**A table of minimum direct gaps for crystals that contain nitrogen**

Using GPAW 26.7.0 with HSE06@PBE, the minimum direct gaps were calculated for 10 crystals that contain nitrogen, and the table below gives the values. Before these calculations, all structures were relaxed with PBE. Unlike the other columns, the mean atomic mass is not calculated but follows directly from the formula.

| crystal | structure | mean atomic mass (u) | minimum direct gap (eV) |
|---|---|---|---|
| Si3N4 | P31c | 20.0 | 6.16 |
| Al2In3BN6 | Cm | 41.1 | 2.01 |
| AlGa2B3N6 | P3m1 | 23.6 | 4.06 |
| SiGeSnN4 | Pm | 39.4 | 2.86 |
| BC2N | P222_1 | 12.2 | 3.36 |
| Ge2SiN4 | I-42d | 32.8 | 3.92 |
| Al3Ga5N8 | P3m1 | 33.9 | 3.74 |
| CaZnIN | R3m | 61.6 | 0.92 |
| ZrZn4Si2GeN8 | P1 | 37.1 | 4.08 |
| Al3NO3 | R-3m | 20.4 | 5.57 |

At one end of the range lies Si3N4, with a minimum direct gap of 6.16 eV. At the other lies CaZnIN, with 0.92 eV. Where the mean atomic mass is higher, the minimum direct gap is mostly smaller. An exception to the tendency is found in ZrZn4Si2GeN8 and BC2N, where the mean atomic mass is higher for ZrZn4Si2GeN8 (37.1 u versus 12.2 u) while the minimum direct gap of ZrZn4Si2GeN8 is larger (4.08 eV versus 3.36 eV).